Young's modulus, formation energy, volume per atom and transverse speed of sound of crystals of space group P1 that contain arsenic

The following table summarizes the Young's modulus, formation energy, volume per atom and transverse speed of sound of 9 crystals of space group P1 that contain arsenic, as calculated with UPET at the PET-OMat-S level.

| crystal | Young's modulus (GPa) | formation energy (eV/atom) | volume per atom (Å³) | transverse speed of sound (km/s) |
|---|---|---|---|---|
| Fe4Sb3AsS4 | 217.2 | -0.372 | 16.11 | 3.57 |
| Al5Ga2InAs2P6 | 104.9 | -0.484 | 22.15 | 3.50 |
| Ga4In2As3P3 | 90.4 | -0.309 | 24.07 | 2.76 |
| Al2InB3Sb5As | 89.8 | 0.269 | 23.92 | 2.65 |
| AlGa2In3As6 | 75.2 | -0.296 | 26.53 | 2.43 |
| ZnCdSn2As2P2 | 73.6 | -0.148 | 26.24 | 2.42 |
| In12BiSb2As3P6 | 61.7 | -0.150 | 29.89 | 2.16 |
| Cd2GeSnAs4 | 50.0 | -0.055 | 28.28 | 1.90 |
| CuAg2HgAs2S6 | 37.3 | -0.112 | 22.40 | 1.68 |

Ranking the crystals by Young's modulus gives the same sequence as ranking them by transverse speed of sound, with no exception. The lowest transverse speed of sound is obtained for CuAg2HgAs2S6, with 1.68 km/s, and the highest for Fe4Sb3AsS4, with 3.57 km/s.